### Computed distance to the site's neighbours and change in volume per atom for a set of point defects in crystals that contain sulfur

In what follows, 9 point defects in crystals that contain sulfur are compared by their distance to the site's neighbours and change in volume per atom, all calculated with SevenNet-l3i5+D3(BJ) in SevenNet.

| crystal | crystal structure | defect | mean distance to neighbours (Å) | change in volume (%) |
|---|---|---|---|---|
| Zn2SeS | R3m | Bi-doped, cell of 28 atoms | 2.596 | 2.126 |
| In2SeS | P-6m2 | 12.5% P | 2.506 | -0.292 |
| Mo4Te4Se3S | P3m1 | I-doped, cell of 36 atoms | 2.727 | 0.732 |
| MnCd2S3 | P3m1 | 25% In | 2.582 | 0.679 |
| WSeS | P3m1 | 8.33% As | 2.520 | -0.147 |
| Cd3SeS2 | P3m1 | Ga-doped, cell of 36 atoms | 2.447 | -1.168 |
| HgS | P3_221 | Tl-doped, cell of 24 atoms | 2.802 | -0.188 |
| HfS2 | CdI2 type | As-doped, −1% biaxial strain in the (0001) plane, cell of 27 atoms | 2.644 | 0.189 |
| Sn4Se3S5 | Pm | I-doped, cell of 24 atoms | 3.044 | 3.264 |

A larger change in volume per atom is, for the most part, accompanied by a larger distance to the site's neighbours. One exception is Bi-doped Zn2SeS: its change in volume per atom is larger than that of Tl-doped HgS (2.126 % against -0.188 %), yet its distance to the site's neighbours, 2.596 Å, is smaller than that of Tl-doped HgS, 2.802 Å. The distance to the site's neighbours ranges from 2.447 Å for Ga-doped Cd3SeS2 to 3.044 Å for I-doped Sn4Se3S5.